The table lists the work function and surface energy of 13 films with (110) faces, calculated with PBEsol in VASP.

\begin{tabular}{lrrrr}
\hline
crystal & crystal structure & film & work function (eV) & surface energy (J/m²) \\
\hline
CrB(110) & I4\_1/amd & 5.1 Å & 5.12 & 3.4 \\
CdO(110) & rock salt & 10.0 Å & 4.98 & 1.4 \\
W(110) & bcc & 9.0 Å & 4.96 & 3.6 \\
MoB(110) & I4\_1/amd & 6.6 Å & 4.76 & 3.0 \\
V2RuMo(110) & Heusler & 8.5 Å & 4.76 & 3.1 \\
IrSn2(110) & fluorite & 6.7 Å & 4.56 & 1.0 \\
Sn(110) & I4\_1/amd & 16.5 Å & 4.34 & 0.7 \\
In2Te(110) & C2/m & 12.4 Å & 4.22 & 0.4 \\
HfCd(110) & P4/nmm & 4.3 Å & 3.84 & 1.5 \\
KMnFeAs2(110) & Cmme & 7.3 Å & 3.68 & 1.0 \\
BaLi4N2(110) & I4\_1/amd & 4.1 Å & 2.86 & 1.2 \\
Sr(110) & bcc & 13.2 Å & 2.54 & 0.4 \\
CsK3(110) & P4/mmm & 15.1 Å & 2.29 & 0.1 \\
\hline
\end{tabular}

A larger work function tends to go with a higher surface energy. The tendency fails for IrSn2(110) compared with HfCd(110): work function 4.56 eV against 3.84 eV, yet surface energy 1.0 J/m² against 1.5 J/m², so its surface energy is lower despite its larger work function. The largest work function belongs to CrB(110) (5.12 eV), the smallest work function to CsK3(110) (2.29 eV). The work function of CdO(110) (4.98 eV) nearly matches that of W(110) (4.96 eV), while the surface energy differs clearly, 1.4 J/m² against 3.6 J/m².